### Calculated lattice parameter a and formation energy of crystals of space group I-42d

The table below lists the lattice parameter a and formation energy of 8 crystals of space group I-42d, calculated with AM05 in SIESTA 5.4.2. The mean atomic mass follows from the formula, so it is not a calculated result.

| crystal | a (Å) | formation energy (eV/atom) | mean atomic mass (u) |
|---|---|---|---|
| Sn3Sb | 8.35 | 0.005 | 119.47 |
| SiSn3 | 7.96 | 0.139 | 96.05 |
| NaGaTe2 | 7.15 | -0.572 | 86.98 |
| GeSnAs2 | 6.96 | 0.142 | 85.30 |
| GeSnP2 | 6.66 | 0.159 | 63.32 |
| GaAgTe2 | 6.34 | -0.211 | 108.20 |
| CuAsSe2 | 5.77 | 0.075 | 74.10 |
| GeSnN2 | 5.63 | 0.211 | 54.84 |

In general, the formation energy tends to be lower where the mean atomic mass is higher, though not in every case. Sn3Sb goes against this trend. Its mean atomic mass is higher than that of NaGaTe2, 119.47 u against 86.98 u. Yet its formation energy is higher, 0.005 eV/atom against -0.572 eV/atom. For GeSnN2 0.211 eV/atom, GeSnP2 0.159 eV/atom, GeSnAs2 0.142 eV/atom, where a single element moves down its group, the formation energy falls from each crystal to the next.